Films with (11-20) faces: surface energy, minimum direct gap, electron affinity and ionisation energy

PBE calculations in SIESTA give the surface energy, minimum direct gap, electron affinity and ionisation energy of the 10 films with (11-20) faces listed here.

| crystal | crystal structure | film | surface energy (J/m²) | minimum direct gap (eV) | electron affinity (eV) | ionisation energy (eV) |
|---|---|---|---|---|---|---|
| MgZn2CdS4(11-20) | P3m1 | 4.0 Å | 0.379 | 3.213 | 3.1 | 6.4 |
| MgZn4S5(11-20) | R3m | 5.8 Å | 0.541 | 2.998 | 3.0 | 6.0 |
| Y2Se2S(11-20) | P-6m2 | 6.6 Å | 0.693 | 0.226 | 3.2 | 3.4 |
| CdS(11-20) | wurtzite | 6.2 Å | 0.402 | 2.195 | 3.8 | 6.0 |
| MgZnO2(11-20) | R-3m | 4.6 Å | 2.116 | 0.259 | 3.7 | 3.9 |
| ScAlN2(11-20) | R-3m | 9.2 Å | 2.704 | 1.422 | 2.6 | 3.6 |
| Ga2SbAs(11-20) | P3m1 | 4.2 Å | 0.355 | 1.594 | 3.6 | 5.2 |
| K3BrCl2(11-20) | P-6m2 | 6.7 Å | 0.288 | 4.317 | 0.9 | 5.2 |
| SiSnC2(11-20) | R3m | 6.7 Å | 1.882 | 0.531 | 4.4 | 4.8 |
| BeSe(11-20) | wurtzite | 11.0 Å | 0.593 | 3.368 | 2.8 | 6.2 |

A larger minimum direct gap tends to go with a lower surface energy. Exceptions exist. For BeSe(11-20), the minimum direct gap is 3.368 eV and the surface energy 0.593 J/m², for Ga2SbAs(11-20) they are 1.594 eV and 0.355 J/m², so the minimum direct gap of BeSe(11-20) is larger while its surface energy is higher. The mean surface energy is 0.504 J/m² among the 4 crystals that contain sulfur and 1.323 J/m² among the rest. Of all entries, ScAlN2(11-20) has the highest surface energy (2.704 J/m²) and K3BrCl2(11-20) the lowest (0.288 J/m²).